# Table of maximum gap near the Fermi level and change in volume per atom: point defects in crystals that contain molybdenum

For 10 point defects in crystals that contain molybdenum, Quantum ESPRESSO calculations at the rev-vdW-DF2 level give the maximum gap near the Fermi level and change in volume per atom shown below.

```
crystal    crystal structure                                                             defect  max. gap near the Fermi level (eV)  change in volume (%)
MoTe2               P6_3/mmc  W-doped, +2% biaxial strain in the (0001) plane, cell of 24 atoms                               0.655                  0.06
WMoS4                   Pmma                                          P-doped, cell of 24 atoms                               0.518                 -0.95
Mo2SeS3                P-6m2                                         Cl-doped, cell of 36 atoms                               0.511                 -0.95
WMo2Se2S4               P3m1                                         As-doped, cell of 36 atoms                               0.372                 -1.01
Mo2Te3Se                Pmm2                                         Sb-doped, cell of 24 atoms                               0.337                 -0.75
Mo2TeSeS2               P3m1                                         Bi-doped, cell of 24 atoms                               0.325                  1.06
MoS2                P6_3/mmc                                                             25% Cl                               0.255                  1.69
WMoTe2S2               P-6m2                                                            12.5% I                               0.240                 -0.36
WMoTe2Se2               P3m1                                         Nb-doped, cell of 24 atoms                               0.231                  0.34
Mo4Te7S                 P3m1                                         Sb-doped, cell of 36 atoms                               0.207                  3.05
```

The largest change in volume per atom belongs to Sb-doped Mo4Te7S (3.05 %), the smallest to As-doped WMo2Se2S4 (-1.01 %). Crystals with a larger change in volume per atom mostly have a smaller maximum gap near the Fermi level. Compare W-doped MoTe2 with As-doped WMo2Se2S4. With 0.06 %, W-doped MoTe2 has the larger change in volume per atom (against -1.01 %), yet its maximum gap near the Fermi level of 0.655 eV is larger than the 0.372 eV of As-doped WMo2Se2S4. The 4 crystals that contain tungsten have a mean change in volume per atom of -0.49 %. The others average 0.69 %.